The table below lists the shear modulus, elastic constant C11 and Poisson's ratio of 12 crystals of space group R3m that contain sulfur, all calculated with PET-MAD-S 1.6 in UPET.

```
crystal	shear modulus (GPa)	C11 (GPa)	Poisson's ratio
Cd5Te2SeS2	15.7	70	0.3475
Cd2SnPb2S5	23.8	90	0.3336
Tl3S3N	7.2	38	0.3446
ZnAlInS4	24.9	115	0.3597
Zn3Cd5SeS7	19.9	91	0.3557
Re3MoTe4S4	32.8	124	0.2975
CuGeAsS	34.5	122	0.2856
Cd5Te2Se2S	15.3	69	0.3453
InCuSeS	19.8	104	0.3420
ZrTiCS	109.1	292	0.2230
MgHgS2	16.0	83	0.3692
NaAlSeS	10.7	59	0.3459
```

Among these crystals, ZrTiCS has the highest elastic constant C11 (292 GPa). The lowest value, 38 GPa, is found for Tl3S3N. Next, compare elastic constant C11 and shear modulus. In this table, a higher elastic constant C11 usually goes along with a higher shear modulus. Looking closely, InCuSeS and Cd2SnPb2S5 do not fit the pattern. The elastic constant C11 is 104 GPa for InCuSeS and 90 GPa for Cd2SnPb2S5, while the shear modulus is 19.8 GPa for InCuSeS and 23.8 GPa for Cd2SnPb2S5, so the shear modulus of InCuSeS is lower.